The following table summarises calculated maximum atomic spin moment, change in volume per atom, distance to the site's neighbours and gap between filled and empty levels for 9 point defects in crystals that contain silicon, obtained with r2SCAN in the unnamed code.

```
crystal     crystal structure                      defect  max. spin moment of an atom (μB)  change in volume (%)  mean distance to neighbours (Å)  gap between filled and empty levels (eV)
BaSi2                    Pnma                    6.25% Cl                              0.13                 0.670                           3.1539                                     0.334
Cu2HgSiTe4              I-42m  Bi-doped, cell of 40 atoms                              0.27                 1.528                           3.0409                                     0.150
SiC                  wurtzite                    6.25% Au                              0.43                 2.885                           2.1452                                     0.264
ZnSiO3                    R-3  Ag-doped, cell of 40 atoms                              0.46                 2.060                           2.1306                                     0.000
HfSiO4               I4_1/amd                     12.5% V                              0.97                -1.362                           2.1128                                     1.399
Si3N4                    P31c  In-doped, cell of 28 atoms                              0.22                 4.944                           2.0373                                     0.000
SiGeO4                     C2  Sb-doped, cell of 36 atoms                              0.21                 1.274                           1.9673                                     1.199
Ni2SiO4                spinel                     12.5% C                              1.69                 0.731                           1.8963                                     0.300
SiO2                    I-42d                    6.25% Fe                              3.10                 0.238                           1.7708                                     1.080
```

- In these crystals, a larger change in volume per atom generally goes along with a smaller gap between filled and empty levels.
- The trend does not hold for every pair. For Sb-doped SiGeO4 the change in volume per atom is 1.274 %, larger than the 0.670 % of BaSi2 with 6.25% Cl, but the gap between filled and empty levels of Sb-doped SiGeO4 is 1.199 eV, which is larger than the 0.334 eV found for BaSi2 with 6.25% Cl.
- Separating the table into the 5 crystals that contain oxygen and the rest gives mean values of the gap between filled and empty levels of 0.796 eV and 0.187 eV respectively.